The 12 films that contain antimony in the table come with their electron affinity, surface energy and minimum direct gap. These are r2SCAN results from the unnamed code.

| crystal | crystal structure | film | electron affinity (eV) | surface energy (J/m²) | minimum direct gap (eV) |
|---|---|---|---|---|---|
| LaSbO4(010) | Pbcn | 6.5 Å | 2.1 | 1.03 | 3.480 |
| RbGaSbH(11-20) | P3m1 | 4.4 Å | 2.6 | 0.36 | 1.530 |
| In5Sb2AsP2(010) | Cm | 4.4 Å | 3.5 | 0.44 | 1.806 |
| Li3SbO4(100) | I4/mmm | 6.2 Å | 3.8 | 0.78 | 2.149 |
| Al3In3SbAs3P2(10-10) | P31m | 18.6 Å | 3.8 | 0.61 | 1.393 |
| In5Sb2P3(100) | Imm2 | 8.6 Å | 3.8 | 0.54 | 1.367 |
| Ga2SbAs(11-20) | P3m1 | 8.4 Å | 3.8 | 0.47 | 1.503 |
| AlInSbAs(11-20) | P3m1 | 13.0 Å | 4.0 | 0.53 | 1.111 |
| AuSbTe(110) | C2/c | 12.6 Å | 4.4 | 0.21 | 0.474 |
| GaSb(11-20) | wurtzite | 6.4 Å | 4.4 | 0.51 | 1.185 |
| AlGa2In2Sb5(11-20) | R3m | 6.8 Å | 4.5 | 0.51 | 0.655 |
| PtSbAs(001) | P2_13 | 6.2 Å | 4.6 | 0.89 | 0.440 |

The largest minimum direct gap in the table belongs to LaSbO4(010), at 3.480 eV. The smallest belongs to PtSbAs(001), at 0.440 eV. Where the minimum direct gap is larger, the electron affinity is usually smaller. Li3SbO4(100) breaks the pattern when set beside RbGaSbH(11-20). Its minimum direct gap is larger (2.149 eV against 1.530 eV). Its electron affinity, however, is larger (3.8 eV against 2.6 eV).